### Crystals of space group C2/m: effective electron mass and density

Using r2SCAN+rVV10 in the unnamed code, I worked out the effective electron mass and density for 10 crystals of space group C2/m, and these calculated values make up the table below.

| crystal | electron mass (mₑ) | density (g/cm³) |
|---|---|---|
| AlIn6N7 | 0.1 | 8.08 |
| GeSnBi4Te8 | 0.1 | 7.28 |
| Mg4Zn2CdO7 | 0.3 | 5.39 |
| Sc6GaN7 | 0.3 | 4.69 |
| Mg4HfSnO8 | 0.4 | 5.37 |
| Ba2SiN2Cl2 | 0.5 | 3.69 |
| ScIn2Cu3O6 | 0.6 | 5.86 |
| CaMgCl4 | 0.8 | 2.30 |
| Mg4ZrHfO8 | 1.2 | 5.03 |
| LiNbO3 | 1.3 | 4.18 |

AlIn6N7 comes out with the highest density in the table, 8.08 g/cm³, whilst CaMgCl4 has the lowest density, 2.30 g/cm³. There is a general tendency for the density to be lower where the effective electron mass is larger. One exception concerns ScIn2Cu3O6 and Sc6GaN7. The effective electron mass is larger for ScIn2Cu3O6 (0.6 mₑ) than for Sc6GaN7 (0.3 mₑ), while the density of ScIn2Cu3O6, at 5.86 g/cm³, is higher than that of Sc6GaN7, at 4.69 g/cm³.